Calculated values of maximum gap near the Fermi level, outward shift of the neighbours and maximum atomic spin moment for 10 point defects in crystals that contain oxygen follow. Method: PBEsol. Program: unnamed code.

\begin{tabular}{lrrrrr}
\hline
crystal & crystal structure & defect & max. gap near the Fermi level (eV) & mean outward shift of neighbours (Å) & max. spin moment of an atom (μB) \\
\hline
NbVO5 & Cc & V vacancy, cell of 27 atoms & 0.92 & 0.328 & 1.224 \\
LuAsO4 & I4\_1/amd & As vacancy, cell of 47 atoms & 1.59 & -0.441 & 0.265 \\
NaTi2BiO6 & R3 & Bi vacancy, cell of 39 atoms & 1.63 & 0.106 & 0.174 \\
Ga2O3 & C2/m & Ga vacancy (6-fold site), cell of 29 atoms & 2.22 & 0.196 & 0.487 \\
MgZnSiO4 & Imma & Si vacancy, cell of 27 atoms & 2.70 & 0.302 & 0.374 \\
Al4SnO8 & C2/m & Al vacancy (4-fold site), cell of 25 atoms & 3.26 & 0.186 & 0.515 \\
ThO2 & Pnma & Th vacancy, cell of 23 atoms & 3.35 & 0.193 & 0.731 \\
Y2Sc4O9 & R3 & Y vacancy (7-fold site), cell of 59 atoms & 3.65 & 0.225 & 0.421 \\
AlGaO3 & R-3 & Ga vacancy, cell of 39 atoms & 3.89 & 0.134 & 0.385 \\
MgSiO3 & R3c & Mg vacancy, cell of 39 atoms & 5.20 & 0.088 & 0.204 \\
\hline
\end{tabular}

No clear link between outward shift of the neighbours and maximum gap near the Fermi level appears here.